Here are 15 crystals of space group P2/c with their Poisson's ratio, transverse speed of sound and Young's modulus. None of these numbers were measured. They come from MACE-MPA-0 calculations run in MACE 0.3.16.

| crystal | Poisson's ratio | transverse speed of sound (km/s) | Young's modulus (GPa) |
|---|---|---|---|
| TaNbAs4 | 0.265 | 3.0 | 205.6 |
| ZnOsO4 | 0.336 | 2.4 | 115.5 |
| TaInO4 | 0.325 | 2.9 | 172.4 |
| ZnTeO4 | 0.303 | 2.9 | 136.4 |
| YNbO4 | 0.317 | 3.3 | 156.9 |
| LaNbO4 | 0.326 | 2.9 | 132.0 |
| ZrGeO4 | 0.407 | 2.5 | 87.6 |
| LaTaO4 | 0.312 | 2.8 | 151.3 |
| TiVSi4 | 0.216 | 5.1 | 275.5 |
| NbMoAs4 | 0.271 | 3.2 | 198.2 |
| DyTaO4 | 0.302 | 2.7 | 164.9 |
| Hf2SiGeO8 | 0.311 | 3.6 | 235.8 |
| ScNbO4 | 0.326 | 3.6 | 163.0 |
| TiAl4Mo | 0.322 | 3.7 | 159.6 |
| Co8PdRu | 0.282 | 3.2 | 248.7 |

The Young's modulus ranges from 87.6 GPa for ZrGeO4 up to 275.5 GPa for TiVSi4. The Young's modulus and the Poisson's ratio tend to move in opposite directions. Where the Young's modulus is higher, the Poisson's ratio is usually lower. The tendency does not hold for TaInO4 and ZnTeO4. With 172.4 GPa against 136.4 GPa, TaInO4 has the higher Young's modulus, but with 0.325 against 0.303, its Poisson's ratio is higher. ScNbO4 breaks the pattern too when set beside LaTaO4. It has the higher Young's modulus of the two, 163.0 GPa against 151.3 GPa. Its Poisson's ratio of 0.326 is still higher than the 0.312 found for LaTaO4. The series ScNbO4 163.0 GPa, YNbO4 156.9 GPa, LaNbO4 132.0 GPa swaps one element for the next one down its group. The Young's modulus decreases at each step. Group the crystals by whether they contain oxygen. The 10 that do have a mean Young's modulus of 151.6 GPa. The others have 217.5 GPa.